# Films with (11-20) faces: mean nearest-neighbour distance and electron affinity

I calculated the mean nearest-neighbour distance and electron affinity of 16 films with (11-20) faces with PBE, using GPAW, and the table lists the results.

| crystal | crystal structure | film | mean nearest-neighbour distance (Å) | electron affinity (eV) |
|---|---|---|---|---|
| TiSiC2(11-20) | P6_3mc | 8.0 Å | 1.892 | 3.41 |
| Al2PN(11-20) | P3m1 | 3.5 Å | 1.922 | 3.08 |
| InCuO2(11-20) | R3m | 5.2 Å | 1.960 | 4.52 |
| Al2TeC(11-20) | – | 7 Å, Te at the surface | 2.101 | 3.86 |
| Rb4AuIrC4(11-20) | P-3m1 | 11.0 Å | 2.114 | 1.37 |
| GaBAs2(11-20) | R3m | 3.7 Å | 2.116 | 4.09 |
| ZnS(11-20) | P6_3mc | 9.6 Å | 2.307 | 3.68 |
| Li3As(11-20) | P6/mmm | 4.5 Å | 2.429 | 2.30 |
| GaAlAs2(11-20) | R3m | 8.1 Å | 2.468 | 4.05 |
| CdS(11-20) | wurtzite | 8.4 Å | 2.497 | 4.31 |
| Ga2SbAs(11-20) | R3m | 4.2 Å | 2.502 | 3.83 |
| Al2SbAs(11-20) | R3m | 6.3 Å | 2.525 | 4.95 |
| Cd2SeS(11-20) | – | 8 Å, Se at the surface | 2.554 | 4.18 |
| GaInBiAs(11-20) | R3m | 8.9 Å | 2.604 | 3.95 |
| RbYS2(11-20) | R-3m | 8.2 Å | 2.810 | 1.98 |
| CsRbI2(11-20) | – | 11 Å, Rb at the surface | 3.678 | 1.79 |

The largest electron affinity in the table belongs to Al2SbAs(11-20) (4.95 eV), the smallest to Rb4AuIrC4(11-20) (1.37 eV). In this table the electron affinity and the mean nearest-neighbour distance show no clear relation.